For 8 crystals of space group Pmc2_1 that contain oxygen, the lattice parameter b, volume per atom and formation energy were calculated with PBE. The calculations were run in the unnamed plane-wave code, and the results are collected in the table below.

```
crystal,b (Å),volume per atom (Å³),formation energy (eV/atom)
MgZnO2,5.673,12.3,-2.0267
MgZnSnO4,5.294,11.9,-1.8341
LiInSnO4,5.203,12.5,-1.7021
NaInSnO4,5.609,13.1,-1.6159
Li2MnFeAs2O8,4.951,11.7,-1.4696
InCuSnO4,5.393,13.1,-1.2263
InAgSnO4,5.829,13.8,-1.1993
InAuSnO4,5.904,13.8,-1.0523
```

The lattice parameter b ranges from 4.951 Å for Li2MnFeAs2O8 to 5.904 Å for InAuSnO4. A larger volume per atom usually goes together with a larger lattice parameter b in this table. InCuSnO4 and MgZnO2 run against this tendency. InCuSnO4 has the larger volume per atom (13.1 Å³ against 12.3 Å³), yet its lattice parameter b is smaller (5.393 Å against 5.673 Å).